Below you'll find 7 crystals that contain sulfur with their maximum atomic orbital moment and net spin moment per atom. These are calculated values. The method was rVV10+SOC, run in VASP. I took structures that had already been relaxed with rVV10. Unlike the other columns, the mean atomic mass is fixed by the formula.

```
crystal           max. orbital moment of an atom (μB)  net moment per atom (μB)  mean atomic mass (u)
VPt2S6 (C2/m)                                   0.040                      0.11                  70.4
Ga2CoS4 (P-3m1)                                 0.043                      0.14                  46.7
HfVS4 (P-3m1)                                   0.014                      0.17                  59.6
HfVSe2S2 (P3m1)                                 0.021                      0.18                  75.2
HfVSe2S2 (P-3m1)                                0.023                      0.19                  75.2
CrGa2S4 (P-3m1)                                 0.020                      0.49                  45.7
MnGa2S4 (P-3m1)                                 0.004                      0.70                  46.1
```

For net spin moment per atom, MnGa2S4 is at the top with 0.70 μB. VPt2S6 is at the bottom with 0.11 μB. Crystals with a larger net spin moment per atom mostly have a smaller maximum atomic orbital moment. It is a tendency, not a strict rule. HfVSe2S2 (P-3m1) is one case that doesn't fit. Its net spin moment per atom of 0.19 μB is larger than the 0.17 μB of HfVS4. Its maximum atomic orbital moment of 0.023 μB is larger than the 0.014 μB of HfVS4. 4 crystals in the table contain vanadium. Their mean net spin moment per atom is 0.16 μB, against 0.44 μB for the others.